Table of electron affinity, surface energy, ionisation energy and minimum direct gap: films that contain fluorine

Calculated with r2SCAN in GPAW 26.7.0, the electron affinity, surface energy, ionisation energy and minimum direct gap of 14 films that contain fluorine are collected in the table below.

| crystal | crystal structure | film | electron affinity (eV) | surface energy (J/m²) | ionisation energy (eV) | minimum direct gap (eV) |
|---|---|---|---|---|---|---|
| BeF2(0001) | P3_121 | 8.7 Å | 2.123 | 1.0 | 10.2 | 8.053 |
| RbAsF6(11-20) | R-3 | 7.6 Å | 3.275 | 0.1 | 10.0 | 6.678 |
| NaBF4(001) | Cmcm | 3.5 Å | 1.037 | 0.2 | 9.6 | 8.820 |
| KHF2(100) | I4/mcm | 5.5 Å | 0.958 | 0.3 | 8.9 | 7.923 |
| MgF2(001) | Pa-3 | 4.9 Å | 1.931 | 0.9 | 8.7 | 6.794 |
| K2SiF6(110) | Fm-3m | 5.7 Å | 0.800 | 0.2 | 8.7 | 7.905 |
| CdF2(111) | fluorite | 15.6 Å | 4.676 | 0.5 | 8.6 | 4.132 |
| NaMgF3(001) | Pnma | 10.7 Å | 1.553 | 0.8 | 8.4 | 6.879 |
| CaF2(010) | Pmc2_1 | 12.5 Å | 1.851 | 0.8 | 8.3 | 6.453 |
| LuOF(0001) | R-3m | 18.6 Å | 1.665 | 1.2 | 6.8 | 5.418 |
| PbF2(001) | Pnma | 15.3 Å | 1.710 | 0.2 | 6.5 | 5.057 |
| SrBrF(100) | P4/nmm | 10.4 Å | 1.145 | 0.5 | 6.1 | 4.917 |
| YOF(100) | P4/nmm | 7.6 Å | 0.957 | 1.1 | 5.5 | 4.988 |
| SrAgSF(100) | P4/nmm | 4.0 Å | 3.187 | 0.7 | 4.8 | 1.572 |

The minimum direct gap and the ionisation energy mostly rise together across the table. K2SiF6(110) and RbAsF6(11-20) run against this tendency: K2SiF6(110) has the larger minimum direct gap (7.905 eV against 6.678 eV), yet its ionisation energy is lower, 8.7 eV against 10.0 eV.